For 10 crystals that contain zinc, the density and mean nearest-neighbour distance below were calculated with PET-OMat-S in UPET 0.3.1. Mean atomic mass comes from the formula, not from the calculations.

```
crystal            density (g/cm³)  mean atomic mass (u)  mean nearest-neighbour distance (Å)
ZnCdSi4O10 (Amm2)              4.5                 28.13                                 1.75
TiZnO3 (R3c)                   5.0                 32.25                                 1.90
ScZnGaO4 (R3m)                 4.9                 34.87                                 1.99
MnZnSO (P3m1)                  4.1                 42.09                                 2.12
Mg10ZnPb (P-62m)               3.2                 42.97                                 3.11
Mn2ZnS4 (spinel)               4.3                 43.36                                 2.33
ZnCo (NiAs type)               8.4                 62.16                                 2.57
ZnHgS2 (P-4m2)                 5.9                 82.52                                 2.43
Sc2ZnIr (Heusler)              8.2                 86.88                                 2.84
Zn5FeTe6 (P3m1)                5.4                 95.70                                 2.67
```

The mean nearest-neighbour distance is largest for Mg10ZnPb (3.11 Å) and smallest for ZnCdSi4O10 (1.75 Å). Mean atomic mass and mean nearest-neighbour distance mostly rise together here. Compare ZnHgS2 and Mg10ZnPb: the mean atomic mass is 82.52 u against 42.97 u, the mean nearest-neighbour distance 2.43 Å against 3.11 Å, so ZnHgS2 combines a higher mean atomic mass with a mean nearest-neighbour distance that is smaller. The mean nearest-neighbour distance of Mg10ZnPb is 3.11 Å, that of Mn2ZnS4 2.33 Å, although their mean atomic mass is nearly the same (42.97 u against 43.36 u).